# Formation energy, mean nearest-neighbour distance and density of crystals of space group Pm-3m

We calculate the formation energy, mean nearest-neighbour distance and density of 9 crystals of space group Pm-3m. We use SCAN and run the calculations in VASP. The table below shows the results.

| crystal | formation energy (eV/atom) | mean nearest-neighbour distance (Å) | density (g/cm³) |
|---|---|---|---|
| Ba4Te3S | -2.08 | 3.46 | 4.83 |
| Sr4Te3S | -2.02 | 3.28 | 4.49 |
| Sr4TeS3 | -2.26 | 3.12 | 3.94 |
| Ca4Te3S | -1.91 | 3.11 | 3.95 |
| MgPb3Se4 | -0.72 | 3.01 | 7.29 |
| Mg3PbSe4 | -1.10 | 2.85 | 5.35 |
| GaAl3As4 | -0.18 | 2.64 | 5.10 |
| ScPt3B | -0.76 | 2.27 | 14.48 |
| Ti3VN4 | -1.82 | 2.11 | 5.51 |

As a rule, a larger mean nearest-neighbour distance comes with a lower density. The rule is a tendency, not a law. An exception is Ba4Te3S against Sr4TeS3. Its mean nearest-neighbour distance is larger (3.46 Å against 3.12 Å), yet its density is higher (4.83 g/cm³ against 3.94 g/cm³). We see the same break with MgPb3Se4 and GaAl3As4. For MgPb3Se4, the mean nearest-neighbour distance is 3.01 Å and the density is 7.29 g/cm³. For GaAl3As4, the mean nearest-neighbour distance is 2.64 Å and the density is 5.10 g/cm³. So MgPb3Se4 has the larger mean nearest-neighbour distance, yet its density is higher. Ti3VN4 shows the smallest mean nearest-neighbour distance, 2.11 Å. Ba4Te3S shows the largest, 3.46 Å. Follow one element down its group: Ca4Te3S 3.11 Å, Sr4Te3S 3.28 Å, Ba4Te3S 3.46 Å. The mean nearest-neighbour distance rises at each step.